The table lists the maximum gap near the Fermi level and change in volume per atom of 9 hydrogen-doped crystals, calculated with PBEsol in the unnamed plane-wave code.

\begin{tabular}{lrrrr}
\hline
crystal & crystal structure & defect & max. gap near the Fermi level (eV) & change in volume (\%) \\
\hline
Cs2O & Pnnm & H-doped, cell of 24 atoms & 0.32 & 10.33 \\
ScInCu2O4 & C2/m & H-doped, −0.75\% biaxial strain in the (001) plane, cell of 32 atoms & 1.03 & 0.84 \\
In2O3 & R-3c & H-doped, cell of 40 atoms & 1.52 & 0.93 \\
AlCuO2 & P6\_3/mmc & H-doped, cell of 32 atoms & 1.81 & 0.35 \\
LaCuO2 & R-3m & H-doped, cell of 32 atoms & 1.98 & -0.47 \\
HfGeO4 & P6\_3mc & H-doped, cell of 36 atoms & 3.14 & 0.67 \\
Y2Si2O7 & P2\_1/m & H-doped, cell of 44 atoms & 3.38 & -0.31 \\
ThO2 & fluorite & H-doped, cell of 24 atoms & 4.02 & -0.02 \\
MgF2 & rutile & H-doped, cell of 24 atoms & 5.89 & -0.28 \\
\hline
\end{tabular}

H-doped Cs2O has the largest change in volume per atom in the table, 10.33 %, and H-doped LaCuO2 the smallest, −0.47 %. Change in volume per atom and maximum gap near the Fermi level mostly run opposite: a larger change in volume per atom usually means a smaller maximum gap near the Fermi level. This does not hold for H-doped ThO2 and H-doped LaCuO2. The change in volume per atom of H-doped ThO2, −0.02 %, exceeds the −0.47 % of H-doped LaCuO2, but the maximum gap near the Fermi level of H-doped ThO2 is larger: 4.02 eV against 1.98 eV.